Calculated Young's modulus and elastic constant C33 for crystals of three elements

The numbers below are calculated, not measured: Young's modulus and elastic constant C33 for 16 crystals of three elements, obtained with PBEsol in GPAW 26.7.0.

```
crystal   structure  Young's modulus (GPa)  C33 (GPa)
NaLiS      P6_3/mmc                     56       31.2
Hg2TeS         P3m1                     35       82.4
AlAuTe2       I-42d                     54       72.5
CdSnO3          R3c                    191      199.7
Ca4P2O       I4/mmm                    113      129.2
Li4PCl         R-3m                     44       34.9
NaSbO3       P4/mbm                    252      382.2
NiRuSi4      P4/mmm                    123      224.5
NiIrRu2       P-6m2                    387      560.2
TiRu2Mo      P4/mmm                    292      364.3
Ge3Sn2C        P3m1                     96      155.4
CsLuF4         R-3m                     66       99.8
Al2SbP        P-4m2                     91       99.8
Cd5Te4Se        R3m                     40       71.5
LiSbS2        P-3m1                     66       81.0
BaGeF6         R-3m                     68      128.9
```

If you sort by elastic constant C33, NiIrRu2 comes out on top with 560.2 GPa and NaLiS at the bottom with 31.2 GPa. On the whole, elastic constant C33 and Young's modulus rise together here. Where the elastic constant C33 is higher, the Young's modulus is usually higher as well.

Compare Hg2TeS with NaLiS. Although Hg2TeS has the higher elastic constant C33, 82.4 GPa against 31.2 GPa, its Young's modulus of 35 GPa is lower than that of NaLiS, 56 GPa. Among the 3 crystals that contain ruthenium, the mean elastic constant C33 is 383.0 GPa. The remaining crystals give 120.7 GPa.